Values of elastic constant C12 and lattice parameter a in crystals of space group P4/mmm that contain tellurium

Below are 6 crystals of space group P4/mmm that contain tellurium with their elastic constant C12 and lattice parameter a, each calculated with PBEsol using the unnamed plane-wave code.

| crystal | C12 (GPa) | a (Å) |
|---|---|---|
| CdPtTeSe | 115.24 | 3.91 |
| ZnHgTeS | 57.49 | 4.02 |
| PtPbTeSe | 99.48 | 4.04 |
| Sn2Pb2TeSe2S | 61.41 | 4.29 |
| HgSnPb2Te4 | 48.60 | 4.44 |
| SrCaTe2 | 34.58 | 4.57 |

Of all entries, SrCaTe2 has the largest lattice parameter a (4.57 Å) and CdPtTeSe the smallest lattice parameter a (3.91 Å). As a rule, the elastic constant C12 is lower where the lattice parameter a is larger, with some exceptions.

PtPbTeSe runs against this trend. Its lattice parameter a is larger than that of ZnHgTeS (4.04 Å against 4.02 Å), yet its elastic constant C12 is higher (99.48 GPa against 57.49 GPa). ZnHgTeS and PtPbTeSe have nearly the same lattice parameter a (4.02 Å and 4.04 Å) but clearly different elastic constants C12 (57.49 GPa and 99.48 GPa). The 3 crystals that contain selenium have a mean lattice parameter a of 4.08 Å, the others a mean of 4.34 Å.

Such calculations do not reveal whether each of these crystals can be made. A few of them exist only on paper.